Calculated mean nearest-neighbour distance, band gap and formation energy of crystals that contain potassium

For 8 crystals that contain potassium we collect here the mean nearest-neighbour distance, band gap and formation energy, obtained from calculations with PBEsol in VASP 6.6.1. Unlike the other columns, the mean atomic mass is not calculated but read off from the formula.

| crystal | structure | mean nearest-neighbour distance (Å) | band gap (eV) | mean atomic mass (u) | formation energy (eV/atom) |
|---|---|---|---|---|---|
| KYHf2Te6 | Amm2 | 2.91 | 0.00 | 125 | -0.724 |
| K2LaLuTe4 | C2/m | 3.16 | 1.29 | 113 | -1.377 |
| KCd4As3 | R-3m | 2.76 | 0.00 | 89 | -0.208 |
| KPt2S3 | R-3m | 2.49 | 1.20 | 88 | -0.712 |
| KSrIn3P4 | P-43m | 2.75 | 0.34 | 66 | -0.071 |
| KLaGeO4 | P4/nmm | 2.10 | 1.64 | 45 | -2.421 |
| K3P | P6_3/mmc | 3.27 | 0.25 | 37 | -0.222 |
| K10N3Cl | P-6m2 | 2.87 | 0.00 | 33 | 0.164 |

As a rule, crystals with a larger band gap tend to have a lower formation energy, though the tendency is not strict. A counterexample is provided by KSrIn3P4 and KYHf2Te6. With a band gap of 0.34 eV, KSrIn3P4 lies above KYHf2Te6 at 0.00 eV, but its formation energy, at -0.071 eV/atom, is higher than the -0.724 eV/atom found for KYHf2Te6.